### Calculated band gap and electron affinity of films with (100) faces

Each of the 11 films with (100) faces below was calculated with LDA in VASP 6.6.1, and the table gives the resulting band gap and electron affinity. The crystal structures were relaxed beforehand with PBEsol, a different method from the one used for these values.

| crystal | crystal structure | film | band gap (eV) | electron affinity (eV) |
|---|---|---|---|---|
| BaCdAsF(100) | P4/nmm | 6.6 Å | 0.6 | 3.22 |
| Pb2SeS(100) | Pmn2_1 | 4.3 Å | 1.5 | 3.53 |
| AlNO4(100) | P2_1 | 7.8 Å | 2.1 | 6.15 |
| MgTa2O6(100) | P4_2/mnm | 4.7 Å | 3.3 | 5.07 |
| RbLiSe(100) | P4/nmm | 16.0 Å | 2.0 | 2.19 |
| ZrTiO4(100) | C2/m | 6.1 Å | 3.5 | 4.40 |
| SnO2(100) | P4_2/mnm | 4.8 Å | 1.8 | 6.58 |
| HfSnO4(100) | Cmmm | 6.8 Å | 1.7 | 6.33 |
| Al2AsP(100) | Pmn2_1 | 7.9 Å | 1.2 | 4.58 |
| GeSn(100) | Pmma | 4.3 Å, H-capped | 1.3 | 3.65 |
| ZrO2(100) | P4_2/nmc | 9.0 Å | 3.0 | 2.48 |

The band gap is largest for ZrTiO4(100) (3.5 eV) and smallest for BaCdAsF(100) (0.6 eV). In this table the electron affinity and the band gap show no clear relation. The 6 crystals that contain oxygen have a mean band gap of 2.6 eV, the others one of 1.3 eV.